### Volume per atom and net spin moment per atom of crystals that contain silicon

For 9 crystals that contain silicon, volume per atom and net spin moment per atom as calculated with PBEsol using VASP.

| crystal | volume per atom (Å³) | net moment per atom (μB) |
|---|---|---|
| NbFe6Si6 (P6/mmm) | 11.7 | 0.54 |
| TiNi6Si3Ge3 (P-6m2) | 12.3 | 0.04 |
| Gd2WSiO8 (I-4) | 11.9 | 1.17 |
| MnNiSi (Pnma) | 11.5 | 0.90 |
| MnSiN2 (Pna2_1) | 10.4 | 0.00 |
| Fe6SiGe2 (P-62m) | 11.7 | 1.32 |
| Hf3Co3Si2Ge (P-6) | 14.2 | 0.00 |
| Co3SiGe (P3m1) | 12.0 | 0.29 |
| MnFeCo6Si8 (R3) | 10.7 | 0.12 |

Here, knowing net spin moment per atom says little about volume per atom. Volume per atom ranges from 10.4 Å³ for MnSiN2 to 14.2 Å³ for Hf3Co3Si2Ge.

Some of these crystals exist only on paper, and calculations of this kind cannot tell whether they can be made.